**Computed maximum gap near the Fermi level and distance to the site's neighbours of selected point defects in crystals that contain silicon**

For 10 point defects in crystals that contain silicon, the maximum gap near the Fermi level and distance to the site's neighbours given here were calculated with PBEsol, using VASP.

| crystal | crystal structure | defect | max. gap near the Fermi level (eV) | mean distance to neighbours (Å) |
|---|---|---|---|---|
| Si2GeN4 | Pm | Al-doped, cell of 28 atoms | 3.679 | 1.818 |
| Hf2Si3C5 | P3m1 | Zr-doped, cell of 40 atoms | 1.072 | 2.113 |
| TiSiO4 | Cmmm | N-doped, cell of 24 atoms | 0.645 | 1.896 |
| SnSiO4 | P2 | 4.17% Cl | 1.836 | 2.196 |
| OsSi | R3 | 25% Ir, +1% biaxial strain in the (111) plane | 0.424 | 2.424 |
| SiO2 | P1 | 12.5% N | 4.203 | 1.683 |
| SiGe | R3m | 6.67% Ga | 0.354 | 2.412 |
| ZnSiAs2 | I-42d | Sb-doped, cell of 32 atoms | 0.392 | 2.671 |
| SiCO4 | I4_1md | 12.5% Ga | 3.538 | 1.699 |
| SiC | Cm | B-doped, cell of 32 atoms | 1.485 | 1.723 |

In general, the maximum gap near the Fermi level tends to be smaller where the distance to the site's neighbours is larger, though not in every case. Not every pair follows the pattern. For SnSiO4 with 4.17% Cl and N-doped TiSiO4, the distances to the site's neighbours are 2.196 Å and 1.896 Å, so SnSiO4 with 4.17% Cl has the larger distance to the site's neighbours, yet the maximum gaps near the Fermi level are 1.836 eV and 0.645 eV, and the maximum gap near the Fermi level of SnSiO4 with 4.17% Cl is the larger one. Sb-doped ZnSiAs2 shows the largest distance to the site's neighbours in the table (2.671 Å), while the smallest belongs to SiO2 with 12.5% N (1.683 Å). SiCO4 with 12.5% Ga and B-doped SiC have nearly the same distance to the site's neighbours, 1.699 Å and 1.723 Å, but clearly different maximum gaps near the Fermi level, 3.538 eV and 1.485 eV. The 4 crystals that contain oxygen have a mean distance to the site's neighbours of 1.869 Å, and the others one of 2.193 Å.